Calculated values of the transverse speed of sound, mean nearest-neighbour distance and shear modulus are reported for 12 crystals of three elements. All calculations were performed with MACE 0.3.16 at the MACE-MPA-0 level.

```
crystal            transverse speed of sound (km/s)  mean nearest-neighbour distance (Å)  shear modulus (GPa)
NiPtRu2 (Pmmm)                                 2.98                               2.5624                122.7
Ru5Si2Ge (P2/m)                                3.24                               2.4501                102.5
Zr3HfO8 (R-3m)                                 3.50                               2.2130                 86.9
ZrCr4N5 (R-3m)                                 3.56                               2.0915                 82.3
MgHfN2 (P3m1)                                  2.97                               2.0871                 67.3
Nb6SnPb (Pm-3)                                 2.60                               2.7374                 64.7
Cr3Fe3Sn2 (P-6m2)                              2.53                               2.4235                 52.7
NiPd5Ge3 (Amm2)                                1.99                               2.4784                 39.4
Al3GaSe6 (R3)                                  2.28                               2.5290                 25.4
VZnO3 (Cmcm)                                   2.55                               1.8541                 24.1
Cu2PS4 (I-42m)                                 2.29                               2.1329                 18.2
SnSO (P2_13)                                   1.34                               2.3150                 10.4
```

No clear relation between shear modulus and mean nearest-neighbour distance is apparent in this set.